## Crystals with the fluorite structure: formation energy, lattice parameter a and density

Here we turn to 8 crystals with the fluorite structure. Their formation energy, lattice parameter a and density, as calculated with r2SCAN in the unnamed plane-wave code, are listed in the table that follows.

\begin{tabular}{lrrr}
\hline
crystal & formation energy (eV/atom) & a (Å) & density (g/cm³) \\
\hline
CaF2 & -4.245 & 5.4392 & 3.223 \\
CoSi2 & -0.410 & 5.3150 & 5.092 \\
CeO2 & -3.717 & 5.4374 & 7.111 \\
CuSn2 & 0.095 & 6.4276 & 7.528 \\
SnO2 & -1.589 & 5.0671 & 7.694 \\
CoGe2 & -0.018 & 5.6010 & 7.719 \\
PdSn2 & -0.345 & 6.4809 & 8.390 \\
RhSn2 & -0.408 & 6.3462 & 8.844 \\
\hline
\end{tabular}

In the table, CuSn2 has the highest formation energy and CaF2 the lowest, with values of 0.095 eV/atom and -4.245 eV/atom respectively. We can see a general tendency here: where the lattice parameter a is larger, the formation energy is mostly higher as well. Looking closely, CaF2 and CoSi2 do not fit the pattern. The lattice parameter a is 5.4392 Å for CaF2 and 5.3150 Å for CoSi2, while the formation energy is -4.245 eV/atom for CaF2 and -0.410 eV/atom for CoSi2, so the formation energy of CaF2 is lower. The 4 crystals that contain tin have a mean formation energy of -0.562 eV/atom, while the remaining ones average -2.098 eV/atom.